Here we collect calculated lattice parameter a, minimum optical phonon frequency and maximum zone-centre phonon frequency without LO shift for 10 crystals of space group F-43m. The calculations used AM05 and were run in VASP 6.6.1. The mean atomic mass in the table is not a result of the calculations. It follows directly from the formula.

```
crystal	mean atomic mass (u)	a (Å)	min. optical phonon at Γ (cm⁻¹)	max. phonon at Γ, no LO shift (cm⁻¹)
ZrSiO4	30.6	8.2541	53.12	1046.8
CsLiCrO4	36.5	8.2069	-33.72	950.6
TiSiO4	23.3	7.9128	22.19	1070.1
TiTaAlW	109.9	6.3406	138.91	326.0
TiAlWMo	88.7	6.2478	133.64	341.6
TiAlRuW	89.9	6.1771	58.74	335.6
TiAlCuPt	83.4	6.0835	100.01	290.9
TiAlCuIr	82.7	6.0341	113.66	309.3
TiAlCuRh	60.3	6.0198	121.35	303.5
TiAlNiCu	49.3	5.8887	137.46	316.3
```

ZrSiO4 has the largest lattice parameter a in the table (8.2541 Å), and TiAlNiCu the smallest (5.8887 Å). Crystals with a larger lattice parameter a mostly have a higher maximum zone-centre phonon frequency without LO shift as well, though this is a tendency and not a strict rule. TiAlCuPt and TiAlNiCu go against this trend. TiAlCuPt has the larger lattice parameter a of the two (6.0835 Å against 5.8887 Å), yet its maximum zone-centre phonon frequency without LO shift (290.9 cm⁻¹) is lower than that of TiAlNiCu (316.3 cm⁻¹). The 3 crystals that contain oxygen have a mean lattice parameter a of 8.1246 Å, compared with 6.1131 Å for the others.

The phonon table uses negative numbers to denote imaginary frequencies. Where one occurs, the conclusion is that the structure is not stable in the form given.